This table covers 9 crystals of three elements. The formation energy, minimum direct gap and volume per atom shown for each were computed with WC, and the runs were done in SIESTA 5.4.2.

| crystal | structure | formation energy (eV/atom) | minimum direct gap (eV) | volume per atom (Å³) |
|---|---|---|---|---|
| Al3GaSe6 | R3 | -0.7856 | 0.7 | 20.87 |
| Y3GaN4 | R-3m | -1.6043 | 1.3 | 13.18 |
| Zn3SeS2 | P6_3mc | -0.7292 | 1.7 | 20.71 |
| BaTiO3 | cubic perovskite | -3.3862 | 1.9 | 12.62 |
| Li2PbO2 | C2/c | -1.4939 | 2.4 | 14.63 |
| ScAlN2 | R-3m | -1.8810 | 2.5 | 9.84 |
| Hf3N2O3 | Cmc2_1 | -2.9521 | 3.3 | 13.86 |
| LiNbO3 | C2/c | -2.6528 | 3.6 | 12.08 |
| ZnSO4 | F-43m | -1.2332 | 4.5 | 20.12 |

- The volume per atom spans from 9.84 Å³ for ScAlN2 to 20.87 Å³ for Al3GaSe6.
- As a rule, the formation energy is higher where the volume per atom is larger, with some exceptions.
- Compare BaTiO3 and ScAlN2. The volume per atom is larger for BaTiO3 (12.62 Å³ against 9.84 Å³), but the formation energy of BaTiO3 is lower (-3.3862 eV/atom against -1.8810 eV/atom), contrary to the trend.
- The 3 crystals that contain nitrogen have a mean volume per atom of 12.29 Å³, and the others one of 16.84 Å³.